## Computed lattice parameter a, density and band gap of crystals of space group R-3c

For 10 crystals of space group R-3c, lattice parameter a, density and band gap were calculated with PBE+D3(BJ) in CP2K and are tabulated below. The mean atomic mass is not a calculated result but follows from the formula.

```
crystal   a (Å)  density (g/cm³)  mean atomic mass (u)  band gap (eV)
CuBiO3   5.6138            7.853                  64.1           0.00
KBiO3    6.0658            6.404                  59.2           0.19
In2O3    5.5883            6.976                  55.5           0.89
LiBiO3   5.4568            7.128                  52.8           0.47
LuBO3    4.9386            6.805                  46.8           5.19
TeO3     5.0150            5.930                  43.9           0.50
LaAlO3   5.3802            6.481                  42.8           3.90
ZnCO3    4.7039            4.325                  25.1           3.63
Al2O3    4.7834            3.939                  20.4           6.04
CaCO3    5.0325            2.683                  20.0           5.07
```

A larger lattice parameter a tends to go with a higher mean atomic mass. An exception is LaAlO3: its lattice parameter a is larger than that of LuBO3 (5.3802 Å against 4.9386 Å), yet its mean atomic mass is lower (42.8 u against 46.8 u). CaCO3 and ZnCO3 also deviate, since CaCO3 has the larger lattice parameter a (5.0325 Å vs. 4.7039 Å) but the lower mean atomic mass (20.0 u vs. 25.1 u). The mean lattice parameter a is 5.7121 Å for the 3 crystals that contain bismuth and 5.0631 Å for all others. Extremes of lattice parameter a: KBiO3 at 6.0658 Å and ZnCO3 at 4.7039 Å. The lattice parameter a barely separates TeO3 (5.0150 Å) from CaCO3 (5.0325 Å), whereas the mean atomic mass does: 43.9 u against 20.0 u.